# Table of distance to the site's neighbours and change in volume per atom for point defects in crystals that contain mercury

The table below gives distance to the site's neighbours and change in volume per atom for 9 point defects in crystals that contain mercury, all calculated with r2SCAN using the unnamed code.

```
crystal,crystal structure,defect,mean distance to neighbours (Å),change in volume (%)
HgTe,zinc blende,"B-doped, cell of 32 atoms",2.34,-2.9
Ag2HgSnTe2Se2,Fmm2,"In-doped, cell of 32 atoms",2.71,-0.4
GaCuHg2Se4,I-4,"Zn-doped, cell of 40 atoms",2.45,-0.3
ZnHg2Se3,C2,25% Al,2.44,0.0
CuAgHgSnS4,I-4,"Mn-doped, cell of 64 atoms",2.40,1.1
Ga2HgSe4,I-4,"Sb-doped, cell of 35 atoms",2.65,1.4
ZnHg3Se2S2,Pmm2,"Br-doped, cell of 32 atoms",2.93,1.9
Hg2SeS,P3m1,"Bi-doped, cell of 32 atoms",2.80,2.4
Ag5HgSn2,Pm,20% Pb,3.29,13.2
```

Change in volume per atom ranges from -2.9 % for B-doped HgTe up to 13.2 % for Ag5HgSn2 with 20% Pb. On the whole, distance to the site's neighbours rises with change in volume per atom in this table, with some exceptions. One exception is Mn-doped CuAgHgSnS4: its change in volume per atom is larger than that of In-doped Ag2HgSnTe2Se2 (1.1 % against -0.4 %), yet its distance to the site's neighbours is smaller (2.40 Å against 2.71 Å). Of the entries, 3 contain tin. Their mean change in volume per atom is 4.6 %, while the other crystals come to 0.4 %.